Calculated lattice parameter a and density of crystals of space group R-3m that contain bismuth

The table lists the lattice parameter a and density of 11 crystals of space group R-3m that contain bismuth, calculated with PBE+D3 in CP2K. Mean atomic masses are taken from the chemical formula, not calculated.

| crystal | mean atomic mass (u) | a (Å) | density (g/cm³) |
|---|---|---|---|
| Bi | 209 | 4.57 | 9.678 |
| Bi2Te3 | 160 | 4.45 | 7.622 |
| Bi2TeI | 168 | 4.44 | 7.259 |
| Bi3Se4 | 135 | 4.35 | 7.646 |
| Lu2BiSb | 170 | 4.33 | 9.813 |
| Bi2Se3 | 131 | 4.20 | 7.475 |
| Lu2BiAs | 158 | 4.16 | 10.128 |
| Bi2Se2S | 122 | 4.14 | 7.178 |
| Bi2S3 | 103 | 4.07 | 6.552 |
| NaBiS2 | 74 | 4.06 | 5.107 |
| Lu2BiP | 147 | 4.06 | 9.947 |

The mean atomic mass follows the lattice parameter a in most cases: a larger lattice parameter a, a higher mean atomic mass. Compare Bi2Se2S and Lu2BiP: lattice parameter a 4.14 Å and 4.06 Å, mean atomic mass 122 u and 147 u. Despite the larger lattice parameter a, Bi2Se2S has the lower mean atomic mass. Bi2Te3 versus Lu2BiSb is a further counterexample: the lattice parameter a is larger for Bi2Te3 (4.45 Å against 4.33 Å), whereas the mean atomic mass is lower for Bi2Te3 (160 u against 170 u).